Fermi velocity and density of states near the Fermi level of crystals of space group P4/mmm

Using FLEUR and LDA (VWN), the Fermi velocity and density of states near the Fermi level were calculated for 12 crystals of space group P4/mmm. The results are tabulated below. Before these calculations, all structures were relaxed with r2SCAN.

```
crystal	mean Fermi velocity (×10⁵ m/s)	DOS within 0.2 eV of the Fermi level (states/eV per atom)
AlCuPt2	6.3	0.19
HfNbCN	7.8	0.36
AlNi	7.1	0.41
GaInSb2	8.8	0.58
ReW3	5.5	0.66
CaCrO2	2.2	0.80
TiAl	3.6	0.94
FeNiPt2	2.9	1.00
V3Re	4.0	1.06
CdCoO2	1.0	1.20
NiPt	2.9	1.74
PdPt	3.2	1.92
```

The Fermi velocities and densities of states near the Fermi level broadly run against each other: where the Fermi velocity is higher, the density of states near the Fermi level is mostly lower. GaInSb2 and AlCuPt2 run counter to this tendency. GaInSb2 has the higher Fermi velocity of the two, 8.8 ×10⁵ m/s against 6.3 ×10⁵ m/s, but a higher density of states near the Fermi level, 0.58 states/eV per atom against 0.19 states/eV per atom. The Fermi velocity is highest for GaInSb2 and lowest for CdCoO2, with values of 8.8 ×10⁵ m/s and 1.0 ×10⁵ m/s respectively.